# Band gaps of crystals with the zinc-blende structure

For 8 crystals with the zinc-blende structure, the band gaps were calculated with LDA using GPAW, and the results are collected in the table. The geometries came from an earlier relaxation with r2SCAN. The mean atomic mass was derived from the formula of each crystal rather than calculated.

```
crystal,mean atomic mass (u),band gap (eV)
PtSb,158.42,0.0
CdTe,120.00,0.5
InSb,118.29,0.0
MnSe,66.95,0.0
SiGe,50.36,0.6
GaP,50.35,1.5
BAs,42.87,1.1
BP,20.89,1.3
```

A higher mean atomic mass tended to go with a smaller band gap in this set. Comparing CdTe with MnSe went against the tendency: the mean atomic mass of CdTe was higher (120.00 u against 66.95 u), yet its band gap was larger (0.5 eV against 0.0 eV). With a mean atomic mass of 50.36 u for SiGe and 50.35 u for GaP, the two crystals were close in mean atomic mass, yet their band gap came out clearly apart, at 0.6 eV and 1.5 eV. Band gaps from LDA tend to be smaller than those found by measurement.